For 8 crystals that contain samarium, we calculated net spin moment per atom, mean nearest-neighbour distance, formation energy and density with PBE in VASP. The results are in the table.

| crystal | structure | net moment per atom (μB) | mean nearest-neighbour distance (Å) | formation energy (eV/atom) | density (g/cm³) |
|---|---|---|---|---|---|
| SmY2ClO4 | P4/mmm | 0.625 | 2.37 | −3.13 | 5.032 |
| SmTiSO2 | P4/mmm | 1.150 | 2.23 | −2.50 | 5.723 |
| SmAl2Pd2 | I4/mmm | 1.201 | 2.68 | −0.75 | 6.988 |
| SmSbTe | P4/nmm | 1.797 | 3.16 | −1.05 | 7.304 |
| SmCd | CsCl type | 2.999 | 3.38 | −0.36 | 7.329 |
| SmFe2Sb2 | I4/mmm | 2.221 | 2.76 | −0.27 | 7.729 |
| SmZn2Pd2 | I4/mmm | 1.210 | 2.68 | −0.55 | 8.513 |
| SmGa3Pt | I-4m2 | 1.164 | 2.69 | −0.66 | 9.363 |

SmCd has the largest net spin moment per atom, at 2.999 μB. SmY2ClO4 has the smallest net spin moment per atom, at 0.625 μB. In most cases, the crystal with the larger mean nearest-neighbour distance also has the larger net spin moment per atom. Not all crystals follow this. SmGa3Pt has a larger mean nearest-neighbour distance than SmZn2Pd2, 2.69 Å against 2.68 Å. Its net spin moment per atom, 1.164 μB, is still smaller than the 1.210 μB of SmZn2Pd2.

Expect slightly low densities: PBE usually gives slightly larger volumes than measured.